## Elastic constant C13, bulk modulus, elastic constant C11 and shear modulus of crystals that contain oxygen

Here are 6 crystals that contain oxygen. For each one the table gives the elastic constant C13, bulk modulus, elastic constant C11 and shear modulus. These are calculated values, from optPBE-vdW runs in VASP.

| crystal | structure | C13 (GPa) | bulk modulus (GPa) | C11 (GPa) | shear modulus (GPa) |
|---|---|---|---|---|---|
| InAgO2 | R-3m | 72 | 108.4 | 158 | 29.68 |
| InCuO2 | R-3m | 90 | 118.7 | 163 | 35.67 |
| SrAgO2 | P4/mmm | 24 | 94.4 | 243 | 47.55 |
| SnPb3O6 | R3 | 38 | 48.5 | 141 | 23.48 |
| CO2 | P4_2/mnm | 8 | 9.7 | 10 | 3.46 |
| CuScO2 | R-3m | 93 | 135.0 | 205 | 45.47 |

- Of all the crystals here, CuScO2 has the highest elastic constant C13: 93 GPa. At the other end sits CO2, with 8 GPa.
- Crystals with a higher bulk modulus tend to have a higher elastic constant C13 as well. The rule is not strict.
- Compare SrAgO2 and SnPb3O6. SrAgO2 has the higher bulk modulus, 94.4 GPa against 48.5 GPa. But its elastic constant C13, 24 GPa, is lower than the 38 GPa of SnPb3O6.